# Films with (111) faces compared by mean nearest-neighbour distance, minimum direct gap and ionisation energy

Each row of the table belongs to one of 8 films with (111) faces and gives mean nearest-neighbour distance, minimum direct gap and ionisation energy, calculated with WC in SIESTA.

| crystal | crystal structure | film | mean nearest-neighbour distance (Å) | minimum direct gap (eV) | ionisation energy (eV) |
|---|---|---|---|---|---|
| SrF2(111) | fluorite | 10.2 Å | 2.48 | 7.0 | 7.312 |
| RbKS(111) | – | 9 Å, K at the surface | 3.30 | 2.4 | 2.894 |
| Rb2S(111) | – | 9 Å, Rb at the surface | 3.31 | 2.4 | 2.498 |
| RbNaS(111) | – | 9 Å, Na at the surface | 3.28 | 1.9 | 3.739 |
| Si3Cl(111) | – | 10 Å, H-capped, Cl at the surface | 2.23 | 1.4 | 5.590 |
| Si3Br(111) | – | 10 Å, H-capped, Br at the surface | 2.31 | 1.4 | 5.159 |
| Si3F(111) | – | 10 Å, H-capped, F at the surface | 2.00 | 1.3 | 6.589 |
| Ag2O(111) | Pn-3m | 5.4 Å | 2.07 | 0.7 | 5.352 |

The mean nearest-neighbour distance and the ionisation energy tend to move in opposite directions: a crystal whose mean nearest-neighbour distance is larger usually has a lower ionisation energy. SrF2(111) runs against this: its mean nearest-neighbour distance is larger than that of Ag2O(111) (2.48 Å against 2.07 Å), yet its ionisation energy, 7.312 eV, is higher than the 5.352 eV of Ag2O(111).

Taking the 3 crystals that contain sulfur as one group, their mean ionisation energy is 3.044 eV, against 6.000 eV for the rest. Of the crystals in the table, SrF2(111) has the highest ionisation energy, 7.312 eV, and Rb2S(111) the lowest ionisation energy, 2.498 eV.